# Density and mean nearest-neighbour distance for a set of crystals of space group R-3m that contain silicon

All values in the table are calculated. They cover the density and mean nearest-neighbour distance of 19 crystals of space group R-3m that contain silicon and come from LDA runs in SIESTA.

```
crystal     density (g/cm³)  mean nearest-neighbour distance (Å)
BaSi2                  4.26                               2.6917
SrSi2                  3.46                               2.6385
AlSiTe                 3.82                               2.4920
Si7Ge                  2.59                               2.4622
CoPtMo2Si2             8.97                               2.4060
Hf2SiO                11.46                               2.3640
CoNiMo2Si2             7.23                               2.3608
NiIrSi4                7.19                               2.3502
TiNiSi4                4.27                               2.3383
AlSiS                  2.31                               2.3268
Nb2SiC                 6.82                               2.3042
Co2Ni3Si10             5.10                               2.2761
SiP                    2.53                               2.2624
W2SiC                 13.59                               2.2529
Mo2SiC                 7.68                               2.2398
ZnSiN2                 6.02                               1.9741
ZrSiO4                 5.49                               1.9464
Zr3Si3N8               5.16                               1.8870
Si3Ge3N8               5.41                               1.8325
```

The largest mean nearest-neighbour distance belongs to BaSi2 (2.6917 Å), the smallest mean nearest-neighbour distance to Si3Ge3N8 (1.8325 Å). In this table there is no clear relation between density and mean nearest-neighbour distance.

As is usual with LDA, volumes come out a little small and densities a little high.